### Computed band gaps for a set of crystals of three elements

This table collects the band gaps of 11 crystals of three elements. The values come from PW91 calculations carried out in ABINIT. The crystal structures were relaxed beforehand with PBE. The mean atomic mass is not a computed result. It follows from the chemical formula.

```
crystal   structure  mean atomic mass (u)  band gap (eV)
TiSiO4         Pmma                 23.32           3.30
MoSi2C3        P3m1                 31.36           0.00
ScVSi2         Pmma                 38.02           0.00
VInO4          Cmmm                 38.29           0.62
SrZrO3         P4mm                 45.37           3.36
SrZrO3         Amm2                 45.37           3.44
ScInN2          P-1                 46.95           1.21
InI3O9         P6_3                 49.19           3.34
TaVO4          Cmmm                 49.31           0.00
InAlSb2         R3m                 96.33           0.15
Ge2PbTe3      P-3m1                122.54           0.55
```

InI3O9 and TaVO4 have nearly the same mean atomic mass, 49.19 u and 49.31 u, but clearly different band gaps, 3.34 eV and 0.00 eV. Knowing the mean atomic mass of a crystal in this table says little about its band gap. The 6 crystals that contain oxygen have a mean band gap of 2.34 eV, against 0.38 eV for the others.